## Formation energy and volume per atom in a set of crystals that contain iron

We used SevenNet with SevenNet-0 to calculate the formation energy and volume per atom of 12 crystals that contain iron. The table shows what came out. Unlike the other columns, the mean atomic mass is taken from the formula and not from the calculations.

```json
[
  {"crystal": "HfFe2 (cubic Laves)", "formation energy (eV/atom)": -0.4183, "mean atomic mass (u)": 97, "volume per atom (Å³)": 14.3},
  {"crystal": "Fe3Pt (Cu3Au type)", "formation energy (eV/atom)": -0.1477, "mean atomic mass (u)": 91, "volume per atom (Å³)": 13.1},
  {"crystal": "Fe2CoNi4Pt (Pmmm)", "formation energy (eV/atom)": -0.0447, "mean atomic mass (u)": 75, "volume per atom (Å³)": 11.7},
  {"crystal": "Fe2Ni5Pt (Pmmm)", "formation energy (eV/atom)": -0.0411, "mean atomic mass (u)": 75, "volume per atom (Å³)": 11.6},
  {"crystal": "FeSe2 (Pnnm)", "formation energy (eV/atom)": -0.3752, "mean atomic mass (u)": 71, "volume per atom (Å³)": 16.7},
  {"crystal": "LaHfFe4Si4 (C2/m)", "formation energy (eV/atom)": -0.6466, "mean atomic mass (u)": 65, "volume per atom (Å³)": 14.7},
  {"crystal": "InFe2Co4Si (R-3m)", "formation energy (eV/atom)": -0.2032, "mean atomic mass (u)": 61, "volume per atom (Å³)": 12.2},
  {"crystal": "GaFe3 (Cu3Au type)", "formation energy (eV/atom)": -0.2001, "mean atomic mass (u)": 59, "volume per atom (Å³)": 12.2},
  {"crystal": "Fe2Co2Ni (R3m)", "formation energy (eV/atom)": 0.0673, "mean atomic mass (u)": 58, "volume per atom (Å³)": 11.2},
  {"crystal": "Cr3Fe4 (C2/m)", "formation energy (eV/atom)": -0.0336, "mean atomic mass (u)": 54, "volume per atom (Å³)": 11.3},
  {"crystal": "FeCu2SnS4 (I-42m)", "formation energy (eV/atom)": -0.3564, "mean atomic mass (u)": 54, "volume per atom (Å³)": 20.0},
  {"crystal": "Fe2N (P-31m)", "formation energy (eV/atom)": -0.1346, "mean atomic mass (u)": 42, "volume per atom (Å³)": 9.4}
]
```

When we compare the formation energy with the volume per atom, we see that a higher formation energy usually comes with a smaller volume per atom. One case that goes against this is Fe2Ni5Pt compared with Fe2N. With a formation energy of -0.0411 eV/atom against -0.1346 eV/atom, Fe2Ni5Pt has the higher formation energy, but its volume per atom of 11.6 Å³ is larger than the 9.4 Å³ of Fe2N.

The same thing happens with FeCu2SnS4 and HfFe2. Even though FeCu2SnS4 has the higher formation energy, at -0.3564 eV/atom versus -0.4183 eV/atom, its volume per atom is larger: 20.0 Å³ for FeCu2SnS4 and 14.3 Å³ for HfFe2. On average, the formation energy is -0.0062 eV/atom for the 3 crystals that contain nickel and -0.2795 eV/atom for the rest.